For 15 crystals of space group C2/c that contain tin, the mean nearest-neighbour distance, density and band gap were calculated at the PBEsol level using VASP 6.6.1. The results are collected in the following table.

```
crystal     mean nearest-neighbour distance (Å)  density (g/cm³)  band gap (eV)
SnSiO4                                   1.7193              3.2            2.6
Si2SnO6                                  1.6680              4.1            3.2
ZnSi2SnO6                                1.7147              4.2            3.2
K2Sn2Se5                                 2.7241              4.4            0.9
SnSeO4                                   1.8103              4.8            2.6
NaFeSn2O6                                2.0243              4.9            0.5
CdSi2SnO6                                1.7565              5.0            3.0
Si6Sn5                                   2.5857              5.4            0.0
HfPt2SnS8                                2.4139              6.2            0.8
Sn2TeO5                                  2.0143              6.5            1.2
CdSn2TeSe2                               2.8884              6.6            0.0
CeSnO4                                   2.0810              7.0            1.9
In2CuSn2                                 2.7119              7.7            0.0
Cu6Sn5                                   2.5801              8.5            0.0
AuSn2Sb2                                 2.8442              9.0            0.0
```

As a rule, though not without exception, a crystal with a larger mean nearest-neighbour distance has a smaller band gap. The trend does not hold for every pair. K2Sn2Se5 has the larger mean nearest-neighbour distance (2.7241 Å against 2.5801 Å), yet its band gap is larger than that of Cu6Sn5 (0.9 eV against 0.0 eV).

Band gaps calculated with PBEsol are usually smaller than measured ones.